Calculations with VASP at the LDA level supply the density of states near the Fermi level and degree of spin polarisation near the Fermi level of the 8 crystals that contain cobalt assembled in the table. The crystal structures used here had previously been relaxed with PBE. The mean atomic mass requires no calculation, since it is fixed by the formula of each crystal.

| crystal | DOS within 0.2 eV of the Fermi level (states/eV per atom) | degree of spin polarisation (%) | mean atomic mass (u) |
|---|---|---|---|
| FeCoB2 (I-4m2) | 0.6 | 44.98 | 34.10 |
| TaCo2 (cubic Laves) | 1.5 | 11.79 | 99.61 |
| VCo2Si (Heusler) | 1.3 | 12.53 | 49.22 |
| BaCoSeO (Cmcm) | 0.7 | 52.81 | 72.81 |
| MnFeCoPt (P4mm) | 0.9 | 47.08 | 91.20 |
| Co3Cu5 (P2/m) | 0.9 | 58.73 | 61.82 |
| Fe3Co (Cmmm) | 1.0 | 13.37 | 56.62 |
| Ga2Co3Sn2 (Cm) | 1.0 | 27.54 | 79.09 |

The data suggest that the degree of spin polarisation near the Fermi level is generally lower in crystals whose density of states near the Fermi level is higher. A counterexample is provided by Co3Cu5, whose density of states near the Fermi level is higher than that of FeCoB2 (0.9 states/eV per atom against 0.6 states/eV per atom) while its degree of spin polarisation near the Fermi level is higher (58.73 % against 44.98 %). The highest degree of spin polarisation near the Fermi level in the set belongs to Co3Cu5 (58.73 %), and the lowest to TaCo2 (11.79 %).